The table below gives defect formation energy and maximum shift of a host atom for 10 point defects in crystals that contain sulfur, calculated with PBEsol using Quantum ESPRESSO.

| crystal | crystal structure | defect | defect formation energy (eV) | max. shift of a host atom (Å) |
|---|---|---|---|---|
| NiS2 | Pa-3 | Ni-on-S antisite, cell of 24 atoms | 0.7 | 0.2 |
| ZrS2 | – | S-on-Zr antisite, sheet, cell of 36 atoms | 1.3 | 0.2 |
| NbPS | Immm | P vacancy, cell of 29 atoms | 1.7 | 0.2 |
| Cd3Se2S | Cm | Cd vacancy (site 5 of 6), cell of 23 atoms | 3.3 | 0.3 |
| Cd3Hg3Se4S2 | P3m1 | Hg vacancy (site 1 of 3), cell of 35 atoms | 2.5 | 0.3 |
| Pb2SeS | R-3m | Li interstitial, cell of 29 atoms | -0.4 | 0.3 |
| Pb6Te2Se3S | Pm | Se-on-Pb antisite (site 2 of 6), cell of 24 atoms | 1.9 | 0.3 |
| LiHS | Pmc2_1 | H vacancy (site 2 of 2), cell of 23 atoms | 1.7 | 0.4 |
| BaS | rock salt | Ba interstitial, cell of 33 atoms | 7.0 | 0.5 |
| CdZnS2 | R3m | Zn-on-S antisite (next to 3 Cd and 1 Zn), cell of 28 atoms | 3.9 | 0.5 |

As a rule, the maximum shift of a host atom is larger where the defect formation energy is higher. This is a tendency, not a strict law. Compare the P vacancy in NbPS with the Li interstitial in Pb2SeS. Although the P vacancy in NbPS has the higher defect formation energy (1.7 eV, against -0.4 eV), its maximum shift of a host atom of 0.2 Å is smaller than the 0.3 Å of the Li interstitial in Pb2SeS. Defect energies in this set are for neutral defects, with atoms exchanged with the pure elements.